In this table, 10 crystals of two elements appear with their elastic constant C13, minimum optical phonon frequency and Poisson's ratio. None of the numbers were measured. All were calculated with SevenNet-0 in SevenNet 0.13.0.

| crystal | structure | C13 (GPa) | min. optical phonon at Γ (cm⁻¹) | Poisson's ratio |
|---|---|---|---|---|
| CoAg2 | CdI2 type | 61.4 | 50.7 | 0.378 |
| Al5Ag2 | R-3m | 74.1 | 43.1 | 0.386 |
| Mn5Al2 | R-3m | 75.0 | 27.3 | 0.307 |
| Cu3Ir | R-3m | 105.9 | 57.3 | 0.380 |
| Al2Co | P-3m1 | 142.5 | 186.7 | 0.419 |
| Ti3Mo2 | R-3m | 149.8 | 81.7 | 0.418 |
| CuIr | WC type | 177.2 | 103.3 | 0.380 |
| NbN | I4_1md | 195.2 | 152.1 | 0.298 |
| SiO2 | P4_2/mnm | 201.6 | 252.0 | 0.226 |
| WMo6 | R-3 | 260.1 | 79.1 | 0.479 |

The highest minimum optical phonon frequency in the table belongs to SiO2, at 252.0 cm⁻¹, and the lowest to Mn5Al2, at 27.3 cm⁻¹. On the whole, minimum optical phonon frequency follows elastic constant C13: where the elastic constant C13 is higher, the minimum optical phonon frequency tends to be higher. For WMo6 and Al2Co the tendency is reversed: elastic constant C13 260.1 GPa against 142.5 GPa, minimum optical phonon frequency 79.1 cm⁻¹ against 186.7 cm⁻¹, so WMo6 has the higher elastic constant C13 but the lower minimum optical phonon frequency.